### Crystals that contain zirconium: formation energy and volume per atom

Below are 15 crystals that contain zirconium. For each one, the table shows the formation energy and volume per atom that come out of our PET-MAD-S 1.6 calculations in UPET 0.3.1.

| crystal | formation energy (eV/atom) | volume per atom (Å³) |
|---|---|---|
| ZrAuPb2 (P4/nmm) | -0.1908 | 23.67 |
| ZrTi2Sn2Pb2 (Fmmm) | -0.0136 | 22.78 |
| ZrTa2Au (Ama2) | -0.1293 | 18.66 |
| ZrHfSiGe (Pmm2) | -0.5199 | 18.39 |
| ZrTiTa2Si2 (Amm2) | -0.2661 | 16.82 |
| ZrTiSi4 (P2/c) | -0.5028 | 15.31 |
| ZrHfC2 (P-6m2) | -0.8811 | 12.77 |
| Zr4TiC5 (C2/m) | -1.0146 | 12.60 |
| ZrHfCN (R3m) | -1.5999 | 12.35 |
| ZrZnN2 (P3m1) | -1.1739 | 12.24 |
| Zr2Al4C5 (R-3m) | -0.5480 | 12.06 |
| ZrTaCN (R3m) | -1.2659 | 11.79 |
| ZrHf2NbN4 (P-6m2) | -1.7952 | 11.41 |
| ZrHfTiN3 (P3m1) | -1.9425 | 11.14 |
| ZrTi3N4 (R-3m) | -1.9500 | 10.18 |

ZrAuPb2 has the largest volume per atom in the table, 23.67 Å³, and ZrTi3N4 has the smallest, 10.18 Å³. The table shows a clear tendency. Crystals whose volume per atom is larger mostly have a formation energy that is higher too. Zr4TiC5 breaks this: its volume per atom is 12.60 Å³ against 12.06 Å³ for Zr2Al4C5, so it has the larger volume per atom, yet its formation energy of -1.0146 eV/atom is lower than the -0.5480 eV/atom of Zr2Al4C5.